### Computed minimum direct gap and energy above the bulk across sheets that contain titanium

Calculations with r2SCAN+D3(BJ), carried out in the unnamed code, give the minimum direct gap and energy above the bulk of the 9 sheets that contain titanium listed below.

```
crystal               form  minimum direct gap (eV)  energy above the bulk (J/m²)
HfTiSe4       single layer                      0.2                           0.4
HfTiSe2S2         2 layers                      0.3                           0.4
Hf2TiSe4S2        2 layers                      0.5                           0.4
TiGeTe6           2 layers                      0.5                           0.4
TiS3          single layer                      0.5                           0.4
Ti4BrN4Cl3        2 layers                      0.7                           0.3
Zr3TiSe8          2 layers                      0.8                           0.3
TiSn3SeS7     single layer                      0.8                           0.3
Zr2TiSnN4Cl4      3 layers                      1.7                           0.2
```

Of all the entries, Zr2TiSnN4Cl4 reaches the largest minimum direct gap and HfTiSe4 the smallest minimum direct gap, at 1.7 eV and 0.2 eV respectively. Where the minimum direct gap is larger, the energy above the bulk is mostly lower. Averaged over the 3 crystals that contain hafnium, the minimum direct gap is 0.3 eV. For the remaining crystals the mean is 0.8 eV.